Calculated Young's modulus, longitudinal speed of sound, Poisson's ratio and Debye temperature for crystals that contain oxygen

The Young's modulus, longitudinal speed of sound, Poisson's ratio and Debye temperature shown here were obtained from SevenNet-0+D3(BJ) calculations in SevenNet 0.13.0 for 8 crystals that contain oxygen.

\begin{tabular}{lrrrr}
\hline
crystal & Young's modulus (GPa) & longitudinal speed of sound (km/s) & Poisson's ratio & elastic Debye temperature (K) \\
\hline
Cs2CdTe2O6 (R-3m) & 43 & 3.4 & 0.329 & 212.04 \\
In3BiO6 (R3) & 126 & 5.0 & 0.345 & 341.23 \\
CaHfTiPbO6 (Pm) & 126 & 5.0 & 0.313 & 365.13 \\
La2AlGaO6 (R-3) & 151 & 6.0 & 0.353 & 425.15 \\
TaGaO4 (C2/m) & 160 & 6.1 & 0.346 & 421.62 \\
La2YTaO7 (Cmmm) & 173 & 5.8 & 0.290 & 426.46 \\
La3YZr4O14 (R-3m) & 200 & 6.7 & 0.293 & 500.43 \\
HfTi2SiO8 (Immm) & 259 & 7.8 & 0.303 & 634.14 \\
\hline
\end{tabular}

The highest Young's modulus in the table was found for HfTi2SiO8, at 259 GPa, while the lowest Young's modulus was that of Cs2CdTe2O6, at 43 GPa. Crystals with a higher Debye temperature tended to have a higher Young's modulus as well. The trend was broken by La2AlGaO6 and TaGaO4: although the Debye temperature of La2AlGaO6 (425.15 K) was higher than that of TaGaO4 (421.62 K), its Young's modulus (151 GPa) was lower than that of TaGaO4 (160 GPa).